## Calculated density of states near the Fermi level and Fermi velocity for crystals that contain barium

This page collects calculated density of states near the Fermi level and Fermi velocity for 7 crystals that contain barium. The calculations used LAK in VASP. Before these calculations, all structures had been relaxed with PBEsol.

```
crystal,DOS within 0.2 eV of the Fermi level (states/eV per atom),mean Fermi velocity (×10⁵ m/s)
BaCdSn2 (Amm2),0.4,6.497
BaCdPb2 (Amm2),0.4,6.239
BaPtPb (P-6m2),0.6,5.915
BaInPt (P-6m2),0.7,4.557
BaPtSn (P-6m2),0.8,4.504
Ba2Hg (I4/mmm),1.0,4.399
BaSi (Cmcm),0.2,3.026
```

Ba2Hg has the highest density of states near the Fermi level here (1.0 states/eV per atom). BaSi has the lowest (0.2 states/eV per atom). Knowing the density of states near the Fermi level tells little about the Fermi velocity here.